Below are the surface energy, mean nearest-neighbour distance and density of states near the Fermi level of 16 films that contain antimony. All values were calculated at the r2SCAN level with the unnamed code.

| crystal | crystal structure | film | surface energy (J/m²) | mean nearest-neighbour distance (Å) | DOS within 0.2 eV of the Fermi level (states/eV per atom) |
|---|---|---|---|---|---|
| AlBSb2(11-20) | R3m | 6.1 Å | 0.48 | 2.25 | 0.154 |
| Ga3Sb2N(100) | I-4m2 | 5.8 Å | 0.41 | 2.29 | 0.180 |
| Nb2SbC(11-20) | P6_3/mmc | 6.6 Å | 1.88 | 2.31 | 0.628 |
| NiSb2(010) | Pnnm | 15.7 Å | 0.84 | 2.51 | 0.442 |
| InNiPdSb(100) | Pmn2_1 | 5.5 Å | 1.07 | 2.54 | 0.562 |
| Cu3Sb(100) | Pmmn | 8.6 Å | 0.78 | 2.56 | 0.192 |
| Y2AlRe2Sb(010) | Amm2 | 6.3 Å | 1.80 | 2.66 | 0.646 |
| Rb2SbCl6(111) | Fm-3m | 11.7 Å | 0.08 | 2.74 | 0.396 |
| Zr6ZnSb2(10-10) | P-62m | 6.6 Å | 1.70 | 2.82 | 1.338 |
| Sc2Sb(101) | P4/nmm | 7.3 Å | 1.49 | 2.85 | 0.945 |
| GeSb2Te4(10-11) | R-3m | 11.0 Å | 0.19 | 2.85 | 0.298 |
| CaSb2(010) | P2_1/m | 10.7 Å | 0.65 | 2.99 | 0.666 |
| ThSb2(100) | P4/nmm | 4.4 Å | 0.80 | 3.02 | 0.424 |
| YScSb(100) | P4/nmm | 8.6 Å | 1.23 | 3.05 | 1.136 |
| La2SbTe3(100) | P4/nmm | 4.4 Å | 0.50 | 3.11 | 0.533 |
| ThSb(001) | rock salt | 12.6 Å | 0.66 | 3.15 | 0.752 |

The density of states near the Fermi level and the surface energy broadly rise together. Crystals with a higher density of states near the Fermi level mostly also have a higher surface energy. Compare CaSb2(010) with NiSb2(010). The density of states near the Fermi level is 0.666 states/eV per atom for CaSb2(010) and 0.442 states/eV per atom for NiSb2(010), so it is higher for CaSb2(010), yet the surface energy of CaSb2(010), 0.65 J/m², is lower than the 0.84 J/m² of NiSb2(010). Of the crystals listed, Zr6ZnSb2(10-10) has the highest density of states near the Fermi level, at 1.338 states/eV per atom, while AlBSb2(11-20) has the lowest, at 0.154 states/eV per atom.